## A table of Young's modulus and bulk modulus for crystals of space group Cmm2

For each of 10 crystals of space group Cmm2, we calculated the Young's modulus and bulk modulus with MACE-MPA-0, using MACE, and the results are collected in the table below.

| crystal | Young's modulus (GPa) | bulk modulus (GPa) |
|---|---|---|
| Al3InSb2As2 | 66.42 | 55.54 |
| Ta2NbMoC4 | 287.44 | 334.61 |
| FeCo2Ni2W3 | 263.83 | 249.36 |
| TaW2Mo3 | 318.36 | 323.62 |
| HfTi2NbO8 | 207.07 | 171.77 |
| MgZn3Se2S2 | 67.07 | 59.03 |
| MgCd3Se2S2 | 40.04 | 45.56 |
| HfWGe2O8 | 247.52 | 185.60 |
| Zn3CdSe2S2 | 63.99 | 57.17 |
| Mn3Fe5 | 210.43 | 130.75 |

If you sort the table by Young's modulus, you will find that a higher Young's modulus generally means a higher bulk modulus. Al3InSb2As2 and Zn3CdSe2S2 are an example that does not fit. Although the Young's modulus of Al3InSb2As2 is higher (66.42 GPa, versus 63.99 GPa for Zn3CdSe2S2), its bulk modulus is lower (55.54 GPa, versus 57.17 GPa). The Young's modulus ranges from 40.04 GPa for MgCd3Se2S2 up to 318.36 GPa for TaW2Mo3. It helps to split the table in two. Of the crystals, 3 contain selenium, and their mean Young's modulus is 57.03 GPa, whereas the other crystals have a mean of 228.72 GPa.